This table gives computed mean nearest-neighbour distance, density and elastic constant C11 for 13 crystals of space group P3m1 that contain copper. The calculations used PET-OMat-S as implemented in UPET.

| crystal | mean nearest-neighbour distance (Å) | density (g/cm³) | C11 (GPa) |
|---|---|---|---|
| Ga3CoCu | 2.443 | 7.58 | 183 |
| Cu6Te2SeS3 | 2.338 | 5.52 | 80 |
| CuAu3Pd | 2.638 | 13.57 | 117 |
| CdCu2HgS4 | 2.372 | 5.44 | 79 |
| Cu3AgPt2 | 2.622 | 13.44 | 278 |
| Cu2AuSn | 2.632 | 10.69 | 84 |
| MnCuPt | 2.611 | 12.31 | 206 |
| Al3CoCu | 2.434 | 4.75 | 215 |
| AlInNi2Cu2 | 2.521 | 7.69 | 146 |
| Ti2CoCuSn2 | 2.589 | 7.37 | 192 |
| In3CoCu | 2.650 | 8.30 | 125 |
| Zn2CdCuO4 | 2.022 | 5.79 | 150 |
| Ni4Cu5Sn3 | 2.590 | 9.21 | 213 |

The elastic constant C11 spans from 79 GPa for CdCu2HgS4 to 278 GPa for Cu3AgPt2. We find no clear trend between the elastic constant C11 and the density.